### Films with (110) faces: band gap and electron affinity

For 7 films with (110) faces I ran AM05 calculations in Quantum ESPRESSO 7.5 to get the band gap and electron affinity. The values are in the table. The structures are not relaxed at this level. I took them from a PBEsol relaxation done beforehand.

```
crystal,crystal structure,film,band gap (eV),electron affinity (eV)
In5Sb2P3(110),–,"10 Å, Sb at the surface",0.31,3.9
InAs(110),zinc blende,17.2 Å,0.41,4.4
In5As2P3(110),–,"10 Å, As at the surface",0.91,3.9
SiGe(110),zinc blende,"9.8 Å, H-capped",0.99,3.4
InP(110),–,"10 Å, P at the surface",1.03,4.1
ZnO(110),zinc blende,9.7 Å,1.16,4.8
BaTe(110),rock salt,19.7 Å,1.24,2.6
```

There is no clear trend linking the band gap to the electron affinity across these rows. The band gap of BaTe(110), 1.24 eV, is the largest band gap here, while that of In5Sb2P3(110), 0.31 eV, is the smallest band gap. The 4 crystals that contain indium have a mean band gap of 0.67 eV, the others one of 1.13 eV.